Take 8 crystals that contain mercury. Their minimum direct gaps were worked out with PBE in GPAW 26.7.0, and that is what the table shows. Unlike the other columns, the mean atomic mass follows from the formula alone.

```
crystal            minimum direct gap (eV)  mean atomic mass (u)
HgPbS2 (R-3m)                        0.877                 118.0
Zn5HgSe3S3 (P3m1)                    0.766                  71.7
MgCd2HgSe4 (Pmm2)                    0.492                  95.7
HgCdTe2 (P1)                         0.438                 142.1
HgPbTeSe (R3m)                       0.385                 153.6
MgHg2SeS2 (P3m1)                     0.211                  94.8
ZnCdHgTe3 (Imm2)                     0.177                 126.9
HgPdO2 (Pmna)                        0.154                  84.8
```

As far as this table goes, the minimum direct gap and the mean atomic mass have no clear connection. Of all the crystals here, the minimum direct gap is largest for HgPbS2 (0.877 eV) and smallest for HgPdO2 (0.154 eV).

Whether all of these crystals can be made is not something this kind of calculation shows, and some of them exist only on paper.